# Minimum direct gaps of crystals of space group C222

This table lists the minimum direct gaps of 8 crystals of space group C222. The values were calculated with HSEsol in VASP. A relaxation with PBEsol was done first. The calculations here use the resulting structures. The calculations did not produce the mean atomic mass. It was worked out from the formula.

| crystal | minimum direct gap (eV) | mean atomic mass (u) |
|---|---|---|
| Zr2HfTiO8 | 4.572 | 45 |
| TiSi2O6 | 6.013 | 22 |
| ZrSi2O6 | 6.914 | 27 |
| HfTi3O8 | 3.680 | 38 |
| Zr2HfTiS8 | 0.566 | 55 |
| Ti2GeO6 | 5.411 | 29 |
| Zr2HfGeS8 | 1.225 | 58 |
| HfSi2O6 | 6.883 | 37 |

Crystals with a higher mean atomic mass tend to have a smaller minimum direct gap. This is a general trend and not a strict rule. Comparing Zr2HfTiO8 and HfTi3O8 shows an exception. The mean atomic mass is higher for Zr2HfTiO8 (45 u) than for HfTi3O8 (38 u). The minimum direct gap, however, is larger for Zr2HfTiO8 (4.572 eV) than for HfTi3O8 (3.680 eV). In the series TiSi2O6 6.013 eV, ZrSi2O6 6.914 eV, HfSi2O6 6.883 eV, one element is replaced by the next one down its group. The minimum direct gap rises at some steps and falls at others. ZrSi2O6 has a minimum direct gap of 6.914 eV. This is the largest minimum direct gap in the table. Zr2HfTiS8 has the smallest minimum direct gap, at 0.566 eV.